### Calculated substitution energy and distance to the site's neighbours of point defects in crystals that contain antimony

The calculations cover 15 point defects in crystals that contain antimony. They were run with PBEsol in VASP 6.6.1. The table collects the resulting substitution energy and distance to the site's neighbours.

| crystal | crystal structure | defect | substitution energy (eV) | mean distance to neighbours (Å) |
|---|---|---|---|---|
| Cu3SbSe4 | I-42m | As-doped, cell of 32 atoms | 0.27 | 2.4984 |
| MnCuSb | I-4m2 | Ge-doped, cell of 24 atoms | 0.07 | 2.4989 |
| GaInSbP | P3m1 | As-doped, cell of 32 atoms | 0.05 | 2.5830 |
| Al2SbP | R3m | Sn-doped, cell of 28 atoms | 0.98 | 2.5878 |
| Ga3Sb2As | P3m1 | Se-doped, cell of 24 atoms | -0.18 | 2.5898 |
| Ga4InSb5 | Cm | Al-doped, cell of 30 atoms | 0.03 | 2.6707 |
| In2SbN | P-4m2 | S-doped, cell of 32 atoms | -1.70 | 2.7424 |
| In3SbAs2 | I-4m2 | Sn-doped, cell of 30 atoms | 0.81 | 2.7612 |
| Al3GaSb3As | R3m | Pb-doped, cell of 32 atoms | 1.13 | 2.8913 |
| SrMg2Sb2 | P-3m1 | Cd-doped, cell of 30 atoms | 0.61 | 2.8949 |
| In2SbAs | R3m | Te-doped, cell of 28 atoms | -0.12 | 2.9011 |
| Sb | R-3m | Si-doped, cell of 32 atoms | 0.64 | 2.9444 |
| SrHfSb2 | R-3m | Se-doped, cell of 28 atoms | -1.37 | 3.0151 |
| YSb | rock salt | La-doped, cell of 32 atoms | 0.01 | 3.1291 |
| SbAs3Te5Se | P1 | I-doped, cell of 30 atoms | -0.08 | 3.1438 |

The substitution energy does not follow the distance to the site's neighbours in any clear way. Neither rises nor falls with the other. Pb-doped Al3GaSb3As and Te-doped In2SbAs are a useful pair. They share nearly the same distance to the site's neighbours (2.8913 Å and 2.9011 Å). Yet their substitution energy is clearly different (1.13 eV and -0.12 eV). The highest substitution energy in the table is that of Pb-doped Al3GaSb3As. The lowest is that of S-doped In2SbN. Each defect is neutral. The reference for its energy is exchange of atoms with the pure elements.